Crystals of space group Cmmm that contain oxygen: formation energy and density of states near the Fermi level

This section collects formation energy and density of states near the Fermi level for 9 crystals of space group Cmmm that contain oxygen. The values are results of PBEsol calculations carried out with VASP 6.6.1.

```
crystal  formation energy (eV/atom)  DOS within 0.2 eV of the Fermi level (states/eV per atom)
WSnO4                       -1.7286                                                       0.43
RbNb2O5                     -2.6122                                                       0.21
W2S3O3                      -1.0874                                                       0.29
MoSnO4                      -1.7621                                                       0.33
BaFe3O4                     -1.4122                                                       0.54
Ti2GeO                      -1.3438                                                       0.36
ZrTi2O                      -1.5365                                                       0.63
RuGeO4                      -1.3668                                                       0.52
ScWO4                       -2.7115                                                       0.35
```

The formation energy does not follow the density of states near the Fermi level in any evident way for this set of crystals. At the upper end of the formation energy column stands W2S3O3 with -1.0874 eV/atom. At the lower end stands ScWO4 with -2.7115 eV/atom.